For this entry we calculated the net spin moment per atom and formation energy of 9 crystals of two elements, using PBEsol as implemented in Quantum ESPRESSO.

| crystal | structure | net moment per atom (μB) | formation energy (eV/atom) |
|---|---|---|---|
| CrO2 | Pbcn | 0.667 | −1.965 |
| Ni3Pd | P6_3/mmc | 0.596 | 0.053 |
| Co6Cu | Cmcm | 1.441 | 0.258 |
| FeCo5 | Cm | 1.736 | 0.027 |
| Rh3Ru5 | Im-3m | 0.288 | 0.579 |
| MnFe7 | Cmmm | 1.980 | 0.019 |
| Fe3Ni | Cu3Au type | 1.631 | 0.061 |
| FeB | Pnma | 0.566 | −0.443 |
| Nb5Co11 | P4mm | 0.228 | −0.088 |

Plotting the net spin moment per atom against the formation energy for this set gives no clear pattern. No crystal in the table has a net spin moment per atom above that of MnFe7 (1.980 μB) or below that of Nb5Co11 (0.228 μB). If we take only the 4 crystals that contain iron, the net spin moment per atom averages 1.478 μB. Over the remaining crystals it averages 0.644 μB.